This table holds calculated effective hole mass and band gap for 6 crystals that contain oxygen. The calculations used SCAN and were run in VASP 6.6.1. The crystal structures were relaxed beforehand with PBE.

\begin{tabular}{lrrr}
\hline
crystal & structure & hole mass (mₑ) & band gap (eV) \\
\hline
ZrTiSn2O6 & R3m & 0.78 & 2.42 \\
SiGeSn2O8 & Cmm2 & 1.56 & 1.72 \\
Li2TiMoO6 & R3 & 2.06 & 2.90 \\
Si2N2O & Cmc2\_1 & 2.36 & 5.38 \\
ZrSnO4 & Pc & 2.53 & 3.35 \\
AlInN2O8 & C2 & 3.44 & 3.69 \\
\hline
\end{tabular}

The largest band gap is found for Si2N2O, with 5.38 eV. The smallest is found for SiGeSn2O8, with 1.72 eV. A larger band gap tends to go with a larger effective hole mass. This is a tendency, not a strict rule.

An exception: ZrTiSn2O6 has a larger band gap than SiGeSn2O8 (2.42 eV against 1.72 eV), yet its effective hole mass of 0.78 mₑ is smaller than the 1.56 mₑ of SiGeSn2O8. Averaged over the 3 crystals that contain tin, the band gap is 2.50 eV. Over the remaining crystals it is 3.99 eV.

Whether every crystal here can be made is not shown by these calculations. Some are known only on paper.